Results for crystals that contain lead: densities of states near the Fermi level

Calculations with BLYP in Quantum ESPRESSO give the densities of states near the Fermi level of 7 crystals that contain lead, collected in the table. The structures used here were obtained from an earlier relaxation with r2SCAN. The column of mean atomic mass is derived from the formula alone.

```
crystal   structure  mean atomic mass (u)  DOS within 0.2 eV of the Fermi level (states/eV per atom)
HgPb2Te3       Immm                166.30                                                      0.335
Pb2BrN         R-3m                127.08                                                      0.107
HgPb2Se3       Immm                141.98                                                      0.155
Pb2IN          R-3m                138.83                                                      0.113
GePb6C           Cm                165.98                                                      0.449
Ge3Pb2C        P3m1                107.38                                                      0.203
Ga5GePb2       P3m1                104.46                                                      0.425
```

- GePb6C has the highest density of states near the Fermi level in the table at 0.449 states/eV per atom, while Pb2BrN has the lowest at 0.107 states/eV per atom.
- The mean atomic mass and the density of states near the Fermi level show no clear relation in this table.
- The 3 crystals that contain germanium have a mean density of states near the Fermi level of 0.359 states/eV per atom, the others one of 0.177 states/eV per atom.